## Computed band gaps of crystals that contain nitrogen

Calculations with HSE06@PBE in GPAW supplied the band gaps shown for the 14 crystals that contain nitrogen in this table. The crystal structures used here had been relaxed beforehand with rev-vdW-DF2. The column of mean atomic masses is derived from the formulas and is independent of the calculations.

| crystal | structure | band gap (eV) | mean atomic mass (u) |
|---|---|---|---|
| HgSbI2N | Amm2 | 2.069 | 118.03 |
| Tl2NCl | Pmn2_1 | 1.352 | 114.55 |
| HgAsI2N | Amm2 | 1.946 | 108.66 |
| HgPI2N | Amm2 | 1.909 | 99.87 |
| LaAgNCl | R3m | 2.704 | 74.06 |
| In2NCl | Pmn2_1 | 1.560 | 69.77 |
| InAlN2 | P3m1 | 1.577 | 42.45 |
| GaInBN3 | Cmcm | 1.826 | 39.56 |
| InB2N3 | Amm2 | 1.474 | 29.74 |
| InB2N3 | R-3c | 3.193 | 29.74 |
| InB3N4 | C2/m | 1.343 | 25.41 |
| B2PN | P-6m2 | 0.677 | 16.65 |
| AlB5N6 | Cm | 3.972 | 13.76 |
| BN | wurtzite | 6.603 | 12.41 |

No crystal here exceeds BN in band gap, and none falls below B2PN, whose value of 0.677 eV compares with 6.603 eV for BN. Across these crystals, knowing the band gap says little about the mean atomic mass. A near match in band gap (1.352 eV for Tl2NCl, 1.343 eV for InB3N4) does not carry over to the mean atomic mass, which is 114.55 u for Tl2NCl and 25.41 u for InB3N4. It should be kept in mind that calculations like these cannot tell whether all of the crystals are realisable, and some have never been made.